**Crystals that contain nitrogen: band gaps**

We used GPAW with PW91 to calculate the band gaps of 8 crystals that contain nitrogen. The table shows the values. We took the structures from earlier relaxations with PBE. The column for mean atomic mass is derived from the formula alone.

| crystal | band gap (eV) | mean atomic mass (u) |
|---|---|---|
| GaInN2 (Pmn2_1) | 0.3 | 53.14 |
| Hf3InN4 (Pm-3m) | 0.0 | 88.29 |
| Cr2WMoN4 (P3m1) | 0.0 | 54.98 |
| AlGaInN3 (Cm) | 1.2 | 42.26 |
| Sc2AlGaN4 (Cm) | 1.0 | 30.33 |
| ZrHf5N6 (P-6m2) | 0.0 | 88.98 |
| TaRuN2 (P-6) | 0.0 | 77.51 |
| Ge3N4 (I-43d) | 1.6 | 39.13 |

The mean atomic mass tends to fall as the band gap rises. An exception is AlGaInN3. Its band gap is larger than that of Sc2AlGaN4 (1.2 eV against 1.0 eV), but its mean atomic mass is higher: 42.26 u against 30.33 u.